Table of band gap and electron affinity: films that contain phosphorus

This table holds calculated band gap and electron affinity for 14 films that contain phosphorus. The calculations were done in GPAW at the r2SCAN level.

| crystal | crystal structure | film | band gap (eV) | electron affinity (eV) |
|---|---|---|---|---|
| Al4InSb4P(100) | I-4 | 14.4 Å | 0.66 | 4.5 |
| AlIn2SbP2(010) | Imm2 | 4.3 Å | 1.25 | 3.4 |
| Li4PH(001) | I4_1/a | 15.1 Å | 1.70 | 1.8 |
| B4PN3(010) | Cm | 6.8 Å | 1.62 | 4.3 |
| TaNbAsP(010) | Pc | 9.6 Å | 0.00 | 4.1 |
| AlInP2(100) | P-4m2 | 10.0 Å | 1.24 | 4.3 |
| Al2BAsP2(100) | Imm2 | 3.7 Å | 2.19 | 3.8 |
| Ag3PSe4(100) | Pmn2_1 | 3.9 Å | 1.52 | 4.0 |
| BP(110) | zinc blende | 19.2 Å | 0.60 | 5.1 |
| AlGeP(11-20) | P3m1 | 7.8 Å | 0.72 | 4.6 |
| Ag3PS4(100) | Pmn2_1 | 7.5 Å | 2.41 | 3.5 |
| AlPO4(110) | C222_1 | 10.2 Å | 5.96 | 2.5 |
| Al3AsPN(11-20) | P3m1 | 7.3 Å | 1.74 | 3.8 |
| BPS4(100) | I-4 | 13.2 Å | 2.40 | 3.4 |

Of the crystals in the table, BP(110) has the largest electron affinity (5.1 eV) and Li4PH(001) the smallest (1.8 eV). As a rule, the band gap is smaller where the electron affinity is larger, though the rule is not strict. Compare Ag3PS4(100) with Li4PH(001). The electron affinity of Ag3PS4(100) is larger (3.5 eV against 1.8 eV), while its band gap is larger (2.41 eV against 1.70 eV), contrary to the tendency.